The table lists formation energy, bulk modulus, mean nearest-neighbour distance and minimum optical phonon frequency for 14 crystals that contain iridium, calculated with MACE-MPA-0 in MACE 0.3.16.

| crystal | structure | formation energy (eV/atom) | bulk modulus (GPa) | mean nearest-neighbour distance (Å) | min. optical phonon at Γ (cm⁻¹) |
|---|---|---|---|---|---|
| PtIr9 | P-6m2 | 0.0814 | 365.5 | 2.73 | 27.5 |
| Ir4Si3Ge | Pm | -0.6051 | 190.6 | 2.44 | 64.2 |
| Pd2PtIrGe4 | Pm | -0.4399 | 137.4 | 2.50 | 64.9 |
| Pt3Ir5WMo7 | Pm | -0.3363 | 322.6 | 2.71 | 68.7 |
| Ni6PtIrSi8 | Pm | -0.5462 | 168.3 | 2.31 | 70.4 |
| Ir2SiGe | P2_1/m | -0.5184 | 187.8 | 2.46 | 72.3 |
| NiIrSiGe | Pmm2 | -0.3185 | 147.5 | 2.44 | 82.5 |
| NiIr2Ru | P3m1 | 0.0637 | 311.7 | 2.60 | 84.4 |
| NbCo3Ir3Mo | Pm | -0.2600 | 282.7 | 2.60 | 88.2 |
| CuIr | WC type | 0.1002 | 244.3 | 2.65 | 105.4 |
| Ni3IrSi4 | Pm | -0.5533 | 169.1 | 2.32 | 107.3 |
| Ca2LaIrO6 | R-3 | -2.4446 | 118.7 | 2.11 | 120.3 |
| CuIr2 | I4/mmm | 0.1040 | 245.2 | 2.67 | 123.7 |
| TiAlCoIr | Pmmm | -0.7241 | 214.3 | 2.60 | 133.4 |

On the whole, mean nearest-neighbour distance follows bulk modulus. Entries with a higher bulk modulus mostly show a larger mean nearest-neighbour distance. Compare Ni3IrSi4 (bulk modulus 169.1 GPa, mean nearest-neighbour distance 2.32 Å) with Pd2PtIrGe4 (bulk modulus 137.4 GPa, mean nearest-neighbour distance 2.50 Å). Here the crystal with the higher bulk modulus has the smaller mean nearest-neighbour distance. The largest value of bulk modulus is found for PtIr9, the smallest for Ca2LaIrO6. The two values are 365.5 GPa and 118.7 GPa. Mean bulk modulus: 165.8 GPa for the 4 crystals that contain germanium, 244.2 GPa for the remaining crystals.